**Calculated effective hole mass and minimum direct gap of crystals of space group Pnma**

We calculated the effective hole mass and minimum direct gap of 9 crystals of space group Pnma with r2SCAN in GPAW. The results are collected in the table.

| crystal | hole mass (mₑ) | minimum direct gap (eV) |
|---|---|---|
| PbCl2 | 1.94 | 4.40 |
| CsPbBr3 | 1.56 | 3.37 |
| CaInBr3 | 1.15 | 3.21 |
| TlPbBr3 | 0.75 | 3.12 |
| TlPbI3 | 0.87 | 2.82 |
| BiSeI | 0.98 | 1.89 |
| CdSnO3 | 1.92 | 1.58 |
| SnS | 0.54 | 1.44 |
| Bi2Se3 | 0.56 | 1.27 |

The largest minimum direct gap belongs to PbCl2 (4.40 eV). The smallest belongs to Bi2Se3 (1.27 eV). The minimum direct gap and the effective hole mass tend to rise together: a larger minimum direct gap usually comes with a larger effective hole mass. TlPbBr3 does not follow this tendency: its minimum direct gap is larger than that of CdSnO3 (3.12 eV compared with 1.58 eV), yet its effective hole mass is smaller (0.75 mₑ compared with 1.92 mₑ).